Below are 14 films with (010) faces with their surface energy and ionisation energy, all calculated with PBEsol using Quantum ESPRESSO.

| crystal | crystal structure | film | surface energy (J/m²) | ionisation energy (eV) |
|---|---|---|---|---|
| LiAuTe4(010) | P2/c | 8.8 Å | 0.3 | 4.3 |
| Ta2S5(010) | Pmmn | 7.5 Å | 0.6 | 5.4 |
| PdSeS(010) | P2_12_12_1 | 8.7 Å | 0.6 | 4.8 |
| AlGaIn2P4(010) | Cm | 10.0 Å | 0.7 | 5.4 |
| GaIn2As2P(010) | Imm2 | 6.2 Å | 0.7 | 4.9 |
| AuBiO3(010) | Ama2 | 6.6 Å | 0.7 | 5.5 |
| In3SbP2(010) | Imm2 | 19.3 Å | 0.7 | 4.6 |
| SrCaSi(010) | Pnma | 7.3 Å | 0.8 | 3.0 |
| MgZnO2(010) | Pmmn | 8.5 Å | 0.9 | 5.2 |
| NbGaO4(010) | P2/c | 11.1 Å | 1.1 | 7.4 |
| SiGeO4(010) | Cmmm | 9.2 Å | 1.2 | 7.6 |
| GaIn3N4(010) | Cm | 8.6 Å | 1.4 | 5.5 |
| GaInN2(010) | Pmc2_1 | 5.8 Å | 1.5 | 5.3 |
| HfO2(010) | P2_1/c | 5.2 Å | 2.7 | 3.9 |

In this table, ionisation energy and surface energy show no clear relation. The highest ionisation energy belongs to SiGeO4(010), at 7.6 eV, and the lowest ionisation energy to SrCaSi(010), at 3.0 eV.